Table of density, maximum zone-centre phonon frequency without LO shift and volume per atom for crystals that contain mercury

For 11 crystals that contain mercury, density, maximum zone-centre phonon frequency without LO shift and volume per atom were computed using r2SCAN in VASP 6.6.1, and the results are collected below.

| crystal | structure | density (g/cm³) | max. phonon at Γ, no LO shift (cm⁻¹) | volume per atom (Å³) |
|---|---|---|---|---|
| LaHg | CsCl type | 9.50 | 74 | 29.7 |
| Hg5Te3Se2 | I-4m2 | 7.73 | 152 | 33.2 |
| Hg4Te3Se | P3m1 | 7.69 | 159 | 34.1 |
| HgS | P6_3mc | 7.38 | 283 | 26.2 |
| Be2Hg3Se4S | I-4m2 | 6.87 | 503 | 23.4 |
| HgPbTeSe | Pmm2 | 6.74 | 135 | 37.8 |
| HgCdSe2 | P-4m2 | 6.67 | 178 | 29.3 |
| HgCdTe2 | P3m1 | 6.65 | 139 | 35.5 |
| CaHgSO | P6_3mc | 5.99 | 525 | 20.0 |
| MgHgTeSe | P3m1 | 5.70 | 285 | 31.4 |
| MgHgS2 | R3m | 4.94 | 333 | 24.3 |

The volume per atom ranges from 20.0 Å³ for CaHgSO to 37.8 Å³ for HgPbTeSe. The volume per atom mostly runs against the maximum zone-centre phonon frequency without LO shift here, with some exceptions. Compare Hg4Te3Se with LaHg. The maximum zone-centre phonon frequency without LO shift of Hg4Te3Se is 159 cm⁻¹, that of LaHg 74 cm⁻¹, and yet the volume per atom of Hg4Te3Se (34.1 Å³) is larger than that of LaHg (29.7 Å³). Caution: being calculated does not mean a crystal can be made. Some in this list exist only on paper.